In this table you will find 20 crystals that contain niobium. I computed their mean nearest-neighbour distances with PET-OMat-S, running UPET. One column differs from the others: the mean atomic mass is given by the formula, not by the calculations.

```
crystal      structure  mean nearest-neighbour distance (Å)  mean atomic mass (u)
Hf2Nb            P-3m1                                 2.97                 150.0
NbAg4             I4/m                                 2.90                 104.9
YNbPd             I4mm                                 2.89                  96.1
NbAl10Mo          P312                                 2.77                  38.2
NbW4            I4/mmm                                 2.76                 165.7
Nb4VSe8       P6_3/mmc                                 2.57                  81.1
TaNb2Co3            Cm                                 2.53                  90.6
Ti2TaNbCo12     I4/mmm                                 2.53                  67.3
Nb2Co2CuAg        Pmna                                 2.52                  79.2
Nb4FeS8          F-43m                                 2.38                  52.6
Nb4C3N           P-6m2                                 2.27                  52.7
HfNb6N7           R-3m                                 2.22                  59.6
TaNb5N6          P-62m                                 2.22                  60.8
BaSr2Nb3O9      P4/mmm                                 2.22                  49.0
Nb2C              R-3m                                 2.20                  65.9
TiNb3N4           R-3m                                 2.19                  47.8
TiNb5W2C4           Pm                                 2.16                  77.3
ZrTi2Nb2N5          Cm                                 2.13                  44.3
ZrTi2NbO8         C222                                 2.00                  34.0
LiNbO3            R-3c                                 1.98                  29.6
```

Of the crystals in the table, Hf2Nb has the largest mean nearest-neighbour distance (2.97 Å) and LiNbO3 the smallest (1.98 Å). As a rough rule, the higher the mean atomic mass, the larger the mean nearest-neighbour distance, with some exceptions. Not every pair fits. For TiNb5W2C4 and NbAl10Mo the mean atomic mass is 77.3 u and 38.2 u, the mean nearest-neighbour distance 2.16 Å and 2.77 Å, so TiNb5W2C4 has the smaller mean nearest-neighbour distance in spite of its higher mean atomic mass. I should add that calculations of this kind cannot show whether every crystal here can be made. Some exist only on paper.